**Table of net spin moments per atom for crystals that contain rhodium**

Using SIESTA with RPBE, we computed net spin moments per atom for 11 crystals that contain rhodium. The values follow. Structures were relaxed beforehand with PBEsol. The mean atomic mass is taken from the formula rather than computed.

| crystal | structure | mean atomic mass (u) | net moment per atom (μB) |
|---|---|---|---|
| FeRh | CsCl type | 79.38 | 2.1 |
| Mn2CoRh | Heusler | 67.93 | 2.0 |
| MnCrCoRh | P4/nmm | 67.19 | 1.8 |
| MnCrCoRh | P4/mmm | 67.19 | 1.8 |
| Cr2CoRh | Heusler | 66.46 | 1.5 |
| Co2NiRh | R-3m | 69.87 | 1.2 |
| Co2RhRu | R-3m | 80.46 | 0.8 |
| AlCo2Rh | R-3m | 61.94 | 0.7 |
| AlCoRh | P3m1 | 62.94 | 0.4 |
| Sr2RhO4 | I4/mmm | 48.88 | 0.1 |
| MnAl4NiRh2 | Cmmm | 53.42 | 0.1 |

For the 3 entries that contain aluminium, the mean net spin moment per atom comes to 0.4 μB, compared with 1.4 μB for the rest. Where the net spin moment per atom is larger, the mean atomic mass is usually higher too. One case against the tendency is MnCrCoRh (P4/nmm) versus Co2RhRu: net spin moment per atom 1.8 μB against 0.8 μB, but mean atomic mass 67.19 u against 80.46 u, so the mean atomic mass of MnCrCoRh (P4/nmm) is lower.